Computed densities of states near the Fermi level for crystals of three elements

We consider 16 crystals of three elements. Their densities of states near the Fermi level were calculated at the LDA level with Quantum ESPRESSO and are listed in the table. Relaxation of the crystal structures had been carried out earlier, with r2SCAN. The column for the mean atomic mass is derived from the formula rather than from the calculations.

| crystal | structure | mean atomic mass (u) | DOS within 0.2 eV of the Fermi level (states/eV per atom) |
|---|---|---|---|
| Ga4CuIr | I422 | 89.11 | 0.431 |
| GePb4C3 | Amm2 | 117.18 | 0.204 |
| Rb2CoF6 | Fm-3m | 38.21 | 0.895 |
| TiNbIr6 | P-6m2 | 161.76 | 0.579 |
| WMoN | I-4m2 | 97.93 | 0.653 |
| BaAlSi | P-6m2 | 64.13 | 0.565 |
| Ti4NbN5 | C2/m | 35.44 | 0.426 |
| PdPtSi2 | P2_1/m | 89.42 | 0.245 |
| Zr3NbN4 | Pm-3m | 52.83 | 0.410 |
| TaW2N3 | R32 | 98.44 | 0.463 |
| TaSeO | Cmmm | 91.97 | 0.510 |
| Zr3CN2 | Immm | 52.28 | 0.292 |
| Al6Cu2Rh | P2/m | 43.54 | 0.321 |
| Zr2Hf3N5 | R-3m | 78.80 | 0.328 |
| TiNbB2 | Amm2 | 40.60 | 0.413 |
| PtWMo2 | Amm2 | 142.71 | 0.831 |

For these crystals, knowing the density of states near the Fermi level says little about the mean atomic mass. With almost equal densities of states near the Fermi level (0.431 states/eV per atom for Ga4CuIr, 0.426 states/eV per atom for Ti4NbN5), the two crystals still differ distinctly in mean atomic mass: 89.11 u against 35.44 u. The 3 crystals that contain tungsten have a mean density of states near the Fermi level of 0.649 states/eV per atom, the others one of 0.432 states/eV per atom. Of all entries, Rb2CoF6 shows the highest density of states near the Fermi level and GePb4C3 the lowest, at 0.895 states/eV per atom and 0.204 states/eV per atom respectively.